The table lists the maximum gap near the Fermi level, distance to the site's neighbours and change in volume per atom of 12 indium-doped crystals. All values come from calculations with PBEsol in the unnamed plane-wave code.

| crystal | crystal structure | defect | max. gap near the Fermi level (eV) | mean distance to neighbours (Å) | change in volume (%) |
|---|---|---|---|---|---|
| Zn2Si2As3P | C2 | In-doped, cell of 48 atoms | 1.0 | 2.56 | 1.30 |
| CuSbS2 | Pnma | In-doped, cell of 32 atoms | 0.4 | 2.53 | −0.20 |
| Cd2HgS3 | Imm2 | In-doped, −0.75% biaxial strain in the (001) plane, cell of 30 atoms | 0.4 | 2.50 | 0.92 |
| ZnHgS2 | P6_3mc | In-doped, cell of 32 atoms | 0.2 | 2.49 | 0.99 |
| MgCN2 | P6_3/mmc | In-doped, cell of 72 atoms | 2.3 | 2.34 | 1.50 |
| MgF2 | P4_2/mnm | In-doped, cell of 24 atoms | 4.2 | 2.24 | 6.74 |
| Ti3PbO8 | Cmmm | In-doped, cell of 48 atoms | 1.0 | 2.14 | −0.40 |
| BaTiO3 | Amm2 | In-doped, cell of 40 atoms | 2.5 | 2.14 | 2.31 |
| AlN | wurtzite | In-doped, cell of 48 atoms | 3.7 | 2.10 | 1.73 |
| GeO2 | Pbcn | In-doped, cell of 24 atoms | 1.7 | 2.10 | 4.99 |
| ScZn3AlO6 | R3m | In-doped, cell of 44 atoms | 1.6 | 2.10 | 1.84 |
| SrTiO3 | Amm2 | In-doped, cell of 30 atoms | 2.5 | 2.10 | 3.54 |

The table places In-doped MgF2 at the top in maximum gap near the Fermi level with 4.2 eV and In-doped ZnHgS2 at the bottom with 0.2 eV. Crystals with a larger maximum gap near the Fermi level tend to have a larger change in volume per atom as well, though not in every case.

In-doped AlN runs against this trend. Its maximum gap near the Fermi level is larger than that of In-doped GeO2 (3.7 eV against 1.7 eV), yet its change in volume per atom is smaller (1.73 % against 4.99 %). The 3 crystals that contain sulfur have a mean maximum gap near the Fermi level of 0.3 eV, the others a mean of 2.3 eV.